Magnesium vacancies and their calculated defect formation energy, outward shift of the neighbours and maximum shift of a host atom

We list 9 magnesium vacancies in the table below. Each row shows the defect formation energy, outward shift of the neighbours and maximum shift of a host atom of one crystal. These values were computed with SevenNet-l3i5 in SevenNet 0.13.0.

```
crystal       crystal structure                                                                  defect  defect formation energy (eV)  mean outward shift of neighbours (Å)  max. shift of a host atom (Å)
Mg2Zn3CdSe6                P3m1                              Mg vacancy (site 1 of 2), cell of 35 atoms                           4.5                                 −0.10                           0.11
Mg2BiO4                  spinel                                            Mg vacancy, cell of 27 atoms                           6.7                                  0.20                           0.30
Mg5Pb                       R32                    Mg vacancy (next to 9 Mg and 3 Pb), cell of 23 atoms                           0.4                                 −0.03                           0.10
KMgP                     P4/nmm                                            Mg vacancy, cell of 23 atoms                           2.7                                  0.16                           0.16
LuMg6Sc                   P-6m2                              Mg vacancy (site 2 of 2), cell of 23 atoms                           1.1                                 −0.01                           0.13
Mg2Zn4Te3Se3               P3m1                    Mg vacancy (next to 3 Se and 1 Te), cell of 35 atoms                           3.7                                 −0.11                           0.19
MgSiO3                      R32                                            Mg vacancy, cell of 39 atoms                           7.2                                  0.07                           0.35
MgZnO2                     R-3m  Mg vacancy, +2.4% biaxial strain in the (0001) plane, cell of 27 atoms                           6.5                                  0.20                           0.20
CsMgCl3                P6_3/mmc                                            Mg vacancy, cell of 29 atoms                           6.4                                  0.33                           0.34
```

The maximum shift of a host atom ranges from 0.10 Å for the Mg vacancy in Mg5Pb to 0.35 Å for the Mg vacancy in MgSiO3. The table shows a tendency. The defect formation energy mostly grows with the maximum shift of a host atom. The Mg vacancy in KMgP and the Mg vacancy in Mg2Zn3CdSe6 go against this tendency. The maximum shift of a host atom of the Mg vacancy in KMgP is larger, at 0.16 Å against 0.11 Å. Yet its defect formation energy is lower, at 2.7 eV against 4.5 eV. The defect energies are for neutral defects. The atoms involved are exchanged with the pure elements.